# Films that contain boron, computed work function and density of states near the Fermi level

Below are 9 films that contain boron. For each, work function and density of states near the Fermi level were calculated with LDA, using CP2K. Before these calculations, the structures had been relaxed with r2SCAN.

| crystal | crystal structure | film | work function (eV) | DOS within 0.2 eV of the Fermi level (states/eV per atom) |
|---|---|---|---|---|
| CrB4(010) | Pnnm | 10.9 Å | 6.21 | 0.310 |
| MoB2(10-11) | P6/mmm | 10.2 Å | 5.43 | 0.369 |
| VB2(10-11) | P6/mmm | 11.7 Å | 5.16 | 0.374 |
| MgAlB4(100) | Immm | 7.6 Å | 4.96 | 0.283 |
| TiB2(10-11) | P6/mmm | 6.1 Å | 4.80 | 0.360 |
| V3B2(100) | P4/mbm | 5.7 Å | 4.44 | 0.938 |
| ZrB2(11-20) | P6/mmm | 4.7 Å | 4.33 | 0.389 |
| YNi2B2C(100) | I4/mmm | 5.3 Å | 4.27 | 0.515 |
| ScBC(11-20) | P6_3/mmc | 7.3 Å | 3.73 | 0.451 |

Crystals with a larger work function mostly have a lower density of states near the Fermi level. Compare MoB2(10-11) and MgAlB4(100). For MoB2(10-11), the work function is 5.43 eV, for MgAlB4(100) it is 4.96 eV. So the work function of MoB2(10-11) is larger. But the density of states near the Fermi level of MoB2(10-11), 0.369 states/eV per atom, is higher than that of MgAlB4(100), 0.283 states/eV per atom. A further exception follows. VB2(10-11) has a larger work function than TiB2(10-11) (5.16 eV against 4.80 eV). Its density of states near the Fermi level is higher (0.374 states/eV per atom against 0.360 states/eV per atom).